Point defects in crystals that contain barium: defect formation energy and density of states near the Fermi level

Values of defect formation energy and density of states near the Fermi level for 7 point defects in crystals that contain barium follow. They were calculated with PBEsol in Quantum ESPRESSO 7.5.

```
crystal    crystal structure                                      defect  defect formation energy (eV)  DOS within 0.4 eV of the Fermi level (states/eV per atom)
Ba2CuHgO4             P4/mmm           Li interstitial, cell of 33 atoms                         -0.23                                                        0.2
BaMg4Si3              P4/mmm                Ba vacancy, cell of 31 atoms                          3.16                                                        0.2
BaNb2PbO6              Fm-3m            H interstitial, cell of 31 atoms                          1.03                                                        0.3
Ba2TiNbO6             P4/mmm  O vacancy (next to 2 Ti), cell of 29 atoms                          6.03                                                        0.3
Ba2TiMoO6             P4/mmm         Ti-on-Ba antisite, cell of 30 atoms                          3.51                                                        0.4
Ba3Al2Si2               Immm         Al-on-Si antisite, cell of 35 atoms                          0.96                                                        0.6
BaHg               CsCl type           Hg interstitial, cell of 33 atoms                          2.16                                                        0.7
```

No clear link between defect formation energy and density of states near the Fermi level appears in these data. For the 4 crystals that contain oxygen, the density of states near the Fermi level averages 0.3 states/eV per atom. The remaining crystals average 0.5 states/eV per atom. Defect energies are for neutral defects, with atoms exchanged with the pure elements.